# Crystals of space group Fm-3m that contain iodine: band gap and effective electron mass

For 8 crystals of space group Fm-3m that contain iodine, band gap and effective electron mass were calculated with VASP at the PBEsol level, and the results are collected below.

```
crystal    band gap (eV)  electron mass (mₑ)
K2LuAuI6            0.70                0.17
Cs2GePbI6           0.74                0.11
Cs2LuAgI6           2.01                0.21
Cs2KAsI6            2.07                0.35
RbLi2BiI6           2.39                0.51
RbTl2BiI6           2.49                0.59
NaSr2IO6            2.61                0.47
K3LaI6              3.17                0.42
```

As a rule, a larger band gap goes along with a larger effective electron mass in this table. For K3LaI6 and RbLi2BiI6, things go the other way: K3LaI6 leads in band gap with 3.17 eV against 2.39 eV, but its effective electron mass is smaller, at 0.42 mₑ compared with 0.51 mₑ. For band gap, the range runs from 0.70 eV for K2LuAuI6 up to 3.17 eV for K3LaI6. From calculations of this kind alone, it cannot be said whether every one of these crystals can be made. Some exist only on paper.